We use VASP to calculate, with HSE06+D3(BJ), the band gaps of 12 crystals of three elements. The table collects the results. The calculations start from crystal structures that PBE has already relaxed. The formula gives the mean atomic mass directly, independent of the calculations.

```
crystal             mean atomic mass (u)  band gap (eV)
AlInTe3 (P6_3/mmc)                 104.9            0.0
GaInAs2 (P3m1)                      83.6            0.2
Ba2ZnSb2 (Ibam)                    116.7            0.8
Si4PbC5 (R3m)                       38.0            1.2
CuSbSe2 (Pnma)                      85.8            1.3
Ga4As3P (Cm)                        66.8            1.4
K2AgP (Cmcm)                        54.3            1.8
K6Br4O (R-3c)                       51.8            2.9
LiAgF2 (P3m1)                       38.2            3.4
SrCuF3 (P2/m)                       41.6            4.0
MgSiN2 (Pna2_1)                     20.1            5.4
LaBO3 (P2_1/m)                      39.5            6.3
```

On the whole, the crystals with the larger band gap have the lower mean atomic mass. Compare K6Br4O and Si4PbC5. The band gap of K6Br4O is larger, 2.9 eV against 1.2 eV, but its mean atomic mass is higher: 51.8 u against 38.0 u. We find the largest band gap for LaBO3, at 6.3 eV, and the smallest band gap for AlInTe3, at 0.0 eV.